**Crystals of space group P2_1: density of states near the Fermi level and degree of spin polarisation near the Fermi level**

For 9 crystals of space group P2_1 I calculated the density of states near the Fermi level and degree of spin polarisation near the Fermi level with PBE, using VASP, and collected the results in the table below. Before these calculations, the structures had been relaxed with a different method, PBEsol.

```
crystal	DOS within 0.2 eV of the Fermi level (states/eV per atom)	degree of spin polarisation (%)
NbMnSn2	0.689	3.1
NbMnSi2	0.646	3.5
FeMoSi2	0.763	3.8
CrMoSi2	0.777	14.3
CoRuSi2	0.466	16.1
CoRuSiGe	0.404	20.8
Mn2SiGe	0.661	47.2
InFe2Sb	1.022	53.9
MnFeGe2	0.696	64.5
```

Of all the entries, NbMnSn2 has the lowest degree of spin polarisation near the Fermi level (3.1 %), while MnFeGe2 has the highest (64.5 %). Sorting by degree of spin polarisation near the Fermi level doesn't put the density of states near the Fermi level values in any recognisable order for this table. Among the 3 crystals that contain germanium, the mean degree of spin polarisation near the Fermi level is 44.2 %. The remaining crystals give 15.8 %.